Calculated band gaps are given for 6 crystals of space group P6_3mc. The calculations were done with HSE03 in VASP 6.6.1. A separate method, r2SCAN, was used earlier to relax the structures. The column of mean atomic mass comes from the formula, not from the calculations.

| crystal | mean atomic mass (u) | band gap (eV) |
|---|---|---|
| SiC | 20 | 2.9 |
| TiSiC2 | 25 | 1.8 |
| CuCSN | 30 | 3.0 |
| Zn2Co3O8 | 34 | 1.5 |
| CuSiSN | 34 | 0.0 |
| CuGeSN | 46 | 0.0 |

Of these crystals, 3 contain carbon. Their mean band gap is 2.6 eV. For the others, it is 0.5 eV. When the crystals are compared, a higher mean atomic mass is usually matched by a smaller band gap. Against this tendency, the band gap of CuCSN (3.0 eV) is larger than that of SiC (2.9 eV), although CuCSN has a higher mean atomic mass (30 u against 20 u).